**A table of crystals that contain sulfur with refractive index at 589 nm with excitons and exciton binding energy**

We ran G0W0+BSE in VASP 6.6.1 on 6 crystals that contain sulfur. What came out is the refractive index at 589 nm with excitons and exciton binding energy you see in the table. One thing to know: the crystal structures came from an earlier relaxation with r2SCAN+D3(BJ). Everything is calculated except the mean atomic mass. That one you read off the formula.

```
crystal	structure	mean atomic mass (u)	refractive index at 589 nm, with excitons	binding energy of the lowest direct exciton (eV)
H3C4S	P2_1/c	10.4	2.0	0.84
SO2	Aea2	21.4	1.6	3.64
CS2	rutile	25.4	1.9	2.28
BPS4	I222	28.3	2.2	0.76
AlPS4	I222	31.0	2.1	1.04
InPS4	I222	45.7	2.3	0.79
```

The refractive index at 589 nm with excitons runs from 1.6 for SO2 up to 2.3 for InPS4. Now compare the refractive index at 589 nm with excitons with the exciton binding energy. A higher refractive index at 589 nm with excitons mostly comes with a smaller exciton binding energy. Here's an exception. The refractive index at 589 nm with excitons of AlPS4, 2.1, is higher than the 2.0 of H3C4S. Even so, the exciton binding energy of AlPS4 is larger: 1.04 eV, where H3C4S has 0.84 eV. Split the table. The 3 crystals that contain phosphorus have a mean refractive index at 589 nm with excitons of 2.2. The others have 1.8.